Calculated electron affinity, band gap and mean nearest-neighbour distance of films with (11-20) faces that contain sulfur

Here we collect 7 films with (11-20) faces that contain sulfur together with their electron affinity, band gap and mean nearest-neighbour distance. Every value was calculated with PBE, using VASP 6.6.1.

```json
[
  {"crystal": "Pb2SeS(11-20)", "crystal structure": "P3m1", "film": "10.1 Å", "electron affinity (eV)": 2.969, "band gap (eV)": 1.5, "mean nearest-neighbour distance (Å)": 2.7892},
  {"crystal": "Sn2Pb3SeS4(11-20)", "crystal structure": "R3m", "film": "4.2 Å", "electron affinity (eV)": 3.218, "band gap (eV)": 1.5, "mean nearest-neighbour distance (Å)": 2.6889},
  {"crystal": "PbSnS2(11-20)", "crystal structure": "R-3m", "film": "4.2 Å", "electron affinity (eV)": 3.249, "band gap (eV)": 1.5, "mean nearest-neighbour distance (Å)": 2.6619},
  {"crystal": "CdHgSeS(11-20)", "crystal structure": "P3m1", "film": "8.6 Å", "electron affinity (eV)": 4.625, "band gap (eV)": 1.2, "mean nearest-neighbour distance (Å)": 2.5550},
  {"crystal": "MgHg4S5(11-20)", "crystal structure": "R3m", "film": "8.4 Å", "electron affinity (eV)": 4.718, "band gap (eV)": 1.0, "mean nearest-neighbour distance (Å)": 2.4834},
  {"crystal": "Mg3Se2S(11-20)", "crystal structure": "P3m1", "film": "8.3 Å", "electron affinity (eV)": 3.397, "band gap (eV)": 2.8, "mean nearest-neighbour distance (Å)": 2.4704},
  {"crystal": "MgZn2SeS2(11-20)", "crystal structure": "P3m1", "film": "4.0 Å", "electron affinity (eV)": 3.376, "band gap (eV)": 2.8, "mean nearest-neighbour distance (Å)": 2.3293}
]
```

Crystals with a larger electron affinity mostly have a smaller mean nearest-neighbour distance. CdHgSeS(11-20) and MgZn2SeS2(11-20) go against this. Although CdHgSeS(11-20) has the larger electron affinity of the two (4.625 eV and 3.376 eV), its mean nearest-neighbour distance of 2.5550 Å is larger than the 2.3293 Å of MgZn2SeS2(11-20).